This table lists the maximum atomic spin moment and density of states near the Fermi level of 10 point defects in crystals that contain cobalt. We calculate all values with r2SCAN in VASP. The crystal structures come from an earlier relaxation with PBEsol.

| crystal | crystal structure | defect | max. spin moment of an atom (μB) | DOS within 0.4 eV of the Fermi level (states/eV per atom) |
|---|---|---|---|---|
| Co2Cu | P-3m1 | Zn-doped, cell of 27 atoms | 1.812 | 0.67 |
| CoCu3 | Cmcm | 16.7% Au | 1.953 | 0.56 |
| CoSi | CsCl type | 6.25% In | 0.879 | 0.52 |
| CoNiPt | P3m1 | Ni vacancy, cell of 26 atoms | 2.069 | 0.95 |
| Co3W | P6_3/mmc | Pt-doped, cell of 24 atoms | 0.817 | 0.61 |
| Fe3Co | R-3m | 20% Ni | 2.681 | 0.47 |
| Al2CoNi | Pmma | Co-on-Ni antisite, cell of 32 atoms | 1.000 | 0.37 |
| MnCoNi6 | P4/mmm | Co vacancy, cell of 31 atoms | 3.627 | 0.77 |
| Co2AuSn | Pmmm | 25% In, +1% biaxial strain in the (100) plane | 1.267 | 0.78 |
| Co | hcp | 4.17% Ge | 1.786 | 0.81 |

The density of states near the Fermi level varies without any clear dependence on the maximum atomic spin moment. The maximum atomic spin moment ranges from 0.817 μB for Pt-doped Co3W to 3.627 μB for the Co vacancy in MnCoNi6.